Using PW91 in FLEUR, the band gaps were calculated for 11 crystals of space group R-3m that contain oxygen, and the results are tabulated below. Structures come from an earlier relaxation with PBEsol. The mean atomic mass is not a calculated result but follows from the formula.

| crystal | mean atomic mass (u) | band gap (eV) |
|---|---|---|
| NaInO2 | 42.45 | 2.1 |
| Mg3ZnSn2O8 | 35.98 | 1.4 |
| LiCoO2 | 24.47 | 1.1 |
| Rb2Sn2O3 | 65.19 | 1.1 |
| NiO | 37.35 | 1.0 |
| LiRhO2 | 35.46 | 0.7 |
| RhAgO2 | 60.69 | 0.5 |
| Ni2SeO | 53.09 | 0.0 |
| Mn3ZnO4 | 36.77 | 0.0 |
| LiCdO2 | 37.84 | 0.0 |
| Mn3CuO4 | 36.54 | 0.0 |

In this table the band gap and the mean atomic mass show no clear relation.